Crystals of space group I-42d that contain sulfur: calculated effective electron mass, density, lattice parameter c and minimum direct gap

For 7 crystals of space group I-42d that contain sulfur, we calculated the effective electron mass, density, lattice parameter c and minimum direct gap using PBE as implemented in GPAW, and the results are collected here.

| crystal | electron mass (mₑ) | density (g/cm³) | c (Å) | minimum direct gap (eV) |
|---|---|---|---|---|
| CdBi2S4 | 0.227 | 5.8 | 8.265 | 1.344 |
| ScCuS2 | 1.040 | 3.4 | 11.416 | 1.378 |
| AuBS2 | 0.209 | 6.9 | 9.012 | 1.552 |
| YCuS2 | 0.881 | 3.8 | 12.137 | 1.608 |
| AlCuS2 | 0.207 | 3.4 | 10.566 | 1.624 |
| CuBS2 | 0.450 | 4.0 | 9.077 | 1.744 |
| AgBS2 | 0.384 | 4.6 | 8.692 | 2.226 |

Crystals with a higher density tend to have a smaller lattice parameter c. An exception appears for YCuS2 and AlCuS2, where YCuS2 has the higher density (3.8 g/cm³ against 3.4 g/cm³) but a larger lattice parameter c (12.137 Å against 10.566 Å).